Fermi velocity and formation energy of crystals that contain germanium

The table below lists the Fermi velocity and formation energy of 13 crystals that contain germanium, all calculated with LDA in VASP 6.6.1.

```
crystal,mean Fermi velocity (×10⁵ m/s),formation energy (eV/atom)
CdGeN2 (R-3m),2.73,0.63
TaVGe (P3m1),3.41,0.08
ZnGeN2 (P-6m2),3.60,0.46
HfTiGe2 (Amm2),3.85,-0.55
HfTiGe2 (P-6m2),3.92,-0.47
In2GeS (R3m),3.94,-0.18
MgGeSb2 (R3m),3.94,0.05
ZrSiGe2 (Amm2),4.53,-0.14
BeGeBi2 (R3m),6.68,0.28
PdGeAs (half-Heusler),7.27,-0.22
MgInGe (half-Heusler),8.20,-0.01
Cd2Ge (antifluorite),9.73,0.11
GeSb (rock salt),14.45,0.10
```

Whatever connection there may be between formation energy and Fermi velocity, it does not show up in these numbers.